## Results for crystals that contain hafnium: minimum direct gap and effective electron mass

This table holds calculated minimum direct gap and effective electron mass for 7 crystals that contain hafnium. The method was PBE+U, run in SIESTA. The structures used here come from an earlier relaxation with r2SCAN. The column of mean atomic mass is not output of the calculations. It is taken from the formula.

| crystal | minimum direct gap (eV) | electron mass (mₑ) | mean atomic mass (u) |
|---|---|---|---|
| SrHfAl2O6 (I-42m) | 3.29 | 1.2 | 41.61 |
| SrHfAl2O6 (P4/mmm) | 2.78 | 0.6 | 41.61 |
| KScHf2O6 (Pmm2) | 3.87 | 1.0 | 53.70 |
| ZrHf3O8 (Immm) | 3.69 | 0.9 | 62.89 |
| HfSiO4 (P-3m1) | 4.14 | 1.0 | 45.10 |
| HfPbO3 (cubic perovskite) | 2.47 | 0.3 | 86.74 |
| Ba3HfTi2O9 (Amm2) | 3.22 | 0.9 | 55.35 |

The minimum direct gap is largest for HfSiO4 and smallest for HfPbO3. The values are 4.14 eV and 2.47 eV. Crystals with a larger minimum direct gap mostly have a larger effective electron mass as well. Check KScHf2O6 and SrHfAl2O6 (I-42m) for yourself. KScHf2O6 has the larger minimum direct gap (3.87 eV, against 3.29 eV for SrHfAl2O6 (I-42m)), yet its effective electron mass (1.0 mₑ) is smaller than that of SrHfAl2O6 (I-42m) (1.2 mₑ).